**On the mean nearest-neighbour distance and band gap of crystals that contain lithium**

In the table that follows, 17 crystals that contain lithium are listed together with their mean nearest-neighbour distance and band gap. These values were not measured but calculated, with PBEsol+D3(BJ) in GPAW 26.7.0. The mean atomic mass listed in the table followed from the formula alone, not from the calculations.

\begin{tabular}{lrrrr}
\hline
crystal & structure & mean nearest-neighbour distance (Å) & mean atomic mass (u) & band gap (eV) \\
\hline
NaLiS2 & P3m1 & 2.409 & 23.5 & 1.0 \\
Li2AuGe & F-43m & 2.626 & 70.9 & 0.0 \\
LiHF2 & R-3m & 1.360 & 11.5 & 8.1 \\
LiC & I4\_1/acd & 1.716 & 9.5 & 3.2 \\
NaLiS2 & P6\_3/mmc & 2.400 & 23.5 & 0.8 \\
SrLiO2 & P4/mmm & 2.102 & 31.6 & 0.0 \\
LiAl3 & Cu3Au type & 2.796 & 22.0 & 0.0 \\
Na3Li5O4 & P-43m & 2.115 & 14.0 & 3.6 \\
Li2ZnGeO4 & C2/m & 1.965 & 27.0 & 2.7 \\
LiAlO2 & P6\_3/mmc & 1.807 & 16.5 & 3.9 \\
LiAlSi & half-Heusler & 2.530 & 20.7 & 0.0 \\
Li2GaAu & F-43m & 2.626 & 70.1 & 0.0 \\
LiGa3 & Cu3Au type & 2.790 & 54.0 & 0.0 \\
Li2Ga2TeS3 & C2 & 2.350 & 47.1 & 2.5 \\
LiO & P6\_3/mmc & 1.782 & 11.5 & 2.3 \\
Li2AuSn & F-43m & 2.745 & 82.4 & 0.0 \\
Li3N & P6\_3/mmc & 2.020 & 8.7 & 1.2 \\
\hline
\end{tabular}

- The band gap and the mean nearest-neighbour distance largely ran against each other: a larger band gap usually came with a smaller mean nearest-neighbour distance.
- An exception was found in NaLiS2 (P3m1) and SrLiO2. Although the band gap was larger for NaLiS2 (P3m1) (1.0 eV) than for SrLiO2 (0.0 eV), the mean nearest-neighbour distance of NaLiS2 (P3m1) was larger: 2.409 Å against 2.102 Å.
- The comparison of Na3Li5O4 with LiO gave one more exception. In spite of the larger band gap of Na3Li5O4, 3.6 eV compared with 2.3 eV, its mean nearest-neighbour distance of 2.115 Å was larger than the 1.782 Å of LiO.
- The values of the mean nearest-neighbour distance spanned the range between LiHF2, with 1.360 Å, and LiAl3, with 2.796 Å.